Summary: volume per atom and elastic constant C13 of crystals of space group P-4m2

The table lists the volume per atom and elastic constant C13 of 19 crystals of space group P-4m2, which I calculated with MACE-MPA-0 in MACE.

| crystal | volume per atom (Å³) | C13 (GPa) |
|---|---|---|
| MnCo3Ni3Pt | 11.8 | 141.38 |
| Mn3In2Ru3C2 | 13.3 | 97.45 |
| ScZnAlC2 | 13.5 | 67.71 |
| Mg3Cu8Pd | 14.1 | 71.62 |
| ZrHfSn2O8 | 14.4 | 120.82 |
| MgHgO2 | 15.0 | 89.09 |
| Y2AlInN4 | 15.0 | 83.79 |
| ScInN2 | 15.4 | 96.20 |
| Mn2Au3Ir3 | 15.6 | 151.78 |
| Pt2NCl | 16.0 | 111.86 |
| LiMg2In2Pd3 | 17.2 | 69.86 |
| ScInCdC2 | 17.5 | 41.56 |
| Na2MnCoAs2 | 18.6 | 17.22 |
| RbScNiN2 | 18.9 | 23.77 |
| ZnSiP2 | 19.6 | 71.23 |
| Mg2CdAs2 | 22.2 | 35.73 |
| CuHgTeS | 26.1 | 43.03 |
| Al2Ga2Sb3P | 27.4 | 47.83 |
| Al2BiAs | 27.8 | 43.47 |

Of all entries, Al2BiAs shows the largest volume per atom, at 27.8 Å³, while the smallest volume per atom belongs to MnCo3Ni3Pt, at 11.8 Å³. As a tendency, the crystals whose volume per atom is larger have a lower elastic constant C13. One exception is Pt2NCl: its volume per atom is larger than that of ScZnAlC2 (16.0 Å³ against 13.5 Å³), yet its elastic constant C13 is higher (111.86 GPa against 67.71 GPa). Mn2Au3Ir3 likewise does not follow the tendency when compared with Mg3Cu8Pd. Its volume per atom is larger (15.6 Å³ versus 14.1 Å³), but its elastic constant C13 is higher (151.78 GPa versus 71.62 GPa).